### On the densities of states near the Fermi level of crystals that contain oxygen

For 8 crystals that contain oxygen, the densities of states near the Fermi level were computed with VASP 6.6.1 using MS-B86bl. The values are collected in the table below. Before these calculations, all structures were relaxed with r2SCAN. Only the mean atomic mass is independent of the calculations. It is obtained from the formula of each crystal.

| crystal | structure | DOS within 0.2 eV of the Fermi level (states/eV per atom) | mean atomic mass (u) |
|---|---|---|---|
| NiCuO2 | I4_122 | 0.624 | 38.6 |
| VO2 | P4_2/mnm | 0.437 | 27.6 |
| CrAg2O2 | P-3m1 | 0.353 | 59.9 |
| LaFeO3 | R-3c | 0.334 | 48.6 |
| Fe2O3 | R-3c | 0.270 | 31.9 |
| CoPtO2 | R-3m | 0.138 | 71.5 |
| NiBiO3 | R3m | 0.124 | 63.1 |
| MnBiO3 | R3m | 0.122 | 62.4 |

Where the density of states near the Fermi level is higher, the mean atomic mass is usually lower. The tendency is not without exceptions. Thus CrAg2O2 has a higher density of states near the Fermi level than Fe2O3 (0.353 states/eV per atom against 0.270 states/eV per atom), yet its mean atomic mass is higher: 59.9 u compared with 31.9 u. The highest density of states near the Fermi level in the table, 0.624 states/eV per atom, belongs to NiCuO2, whereas MnBiO3 has the lowest, 0.122 states/eV per atom.